Young's modulus, band gap and longitudinal speed of sound of crystals of three elements: calculated values

Calculated values of the Young's modulus, band gap and longitudinal speed of sound are reported here for 6 crystals of three elements. All calculations were carried out in GPAW at the PBE level.

```json
[
  {"crystal": "ScAl3N4 (Pm-3m)", "Young's modulus (GPa)": 438.8, "band gap (eV)": 2.11, "longitudinal speed of sound (km/s)": 10.898},
  {"crystal": "Fe3SnC (Pm-3m)", "Young's modulus (GPa)": 347.5, "band gap (eV)": 0.00, "longitudinal speed of sound (km/s)": 6.933},
  {"crystal": "TaAlRu2 (Heusler)", "Young's modulus (GPa)": 336.2, "band gap (eV)": 0.00, "longitudinal speed of sound (km/s)": 6.024},
  {"crystal": "MgTiSe3 (R-3)", "Young's modulus (GPa)": 68.8, "band gap (eV)": 0.34, "longitudinal speed of sound (km/s)": 4.543},
  {"crystal": "ZnHgSe2 (P3m1)", "Young's modulus (GPa)": 47.8, "band gap (eV)": 0.00, "longitudinal speed of sound (km/s)": 3.321},
  {"crystal": "K2LiSb (Cmcm)", "Young's modulus (GPa)": 21.0, "band gap (eV)": 0.82, "longitudinal speed of sound (km/s)": 3.284}
]
```

The values show no evident connection between the band gap and the Young's modulus.